# The change in volume per atom, substitution energy and distance to the site's neighbours of point defects in crystals that contain tantalum

For this exercise, the change in volume per atom, substitution energy and distance to the site's neighbours of 9 point defects in crystals that contain tantalum were calculated with MACE-MPA-0, using MACE 0.3.16, and collected in the table below.

<table>
<tr><th>crystal</th><th>crystal structure</th><th>defect</th><th>change in volume (%)</th><th>substitution energy (eV)</th><th>mean distance to neighbours (Å)</th></tr>
<tr><td>Ba2ScTaO6</td><td>P4/mmm</td><td>Cl-doped, cell of 40 atoms</td><td>2.8</td><td>2.959</td><td>2.4344</td></tr>
<tr><td>Ta3NbC4</td><td>P-6m2</td><td>O-doped, cell of 32 atoms</td><td>-0.3</td><td>-2.093</td><td>2.2100</td></tr>
<tr><td>Ta2C</td><td>CdI2 type</td><td>O-doped, cell of 27 atoms</td><td>0.4</td><td>-0.892</td><td>2.2447</td></tr>
<tr><td>Ta4Ru3W</td><td>I4/mmm</td><td>Zr-doped, cell of 32 atoms</td><td>0.6</td><td>-0.341</td><td>2.7938</td></tr>
<tr><td>Ta3Sn</td><td>Pm-3n</td><td>Ti-doped, cell of 32 atoms</td><td>-0.1</td><td>-0.418</td><td>3.0775</td></tr>
<tr><td>Ta4NbC5</td><td>R-3m</td><td>Cl-doped, cell of 40 atoms</td><td>2.1</td><td>2.894</td><td>2.4818</td></tr>
<tr><td>Sr3Hf2TaO9</td><td>P4/mmm</td><td>Cl-doped, cell of 30 atoms</td><td>3.8</td><td>4.629</td><td>2.4330</td></tr>
<tr><td>TaNbAl2N4O2</td><td>P1</td><td>Si-doped, cell of 30 atoms</td><td>3.2</td><td>4.575</td><td>2.4760</td></tr>
<tr><td>Ta2N</td><td>CdI2 type</td><td>P-doped, cell of 27 atoms</td><td>2.8</td><td>2.034</td><td>2.3407</td></tr>
</table>

When the crystals were compared by change in volume per atom and by substitution energy, a larger change in volume per atom was mostly matched by a higher substitution energy. For O-doped Ta2C compared with Ti-doped Ta3Sn, the tendency was reversed. The change in volume per atom was 0.4 % against -0.1 %, while the substitution energy was -0.892 eV against -0.418 eV, so O-doped Ta2C had the larger change in volume per atom and still the lower substitution energy.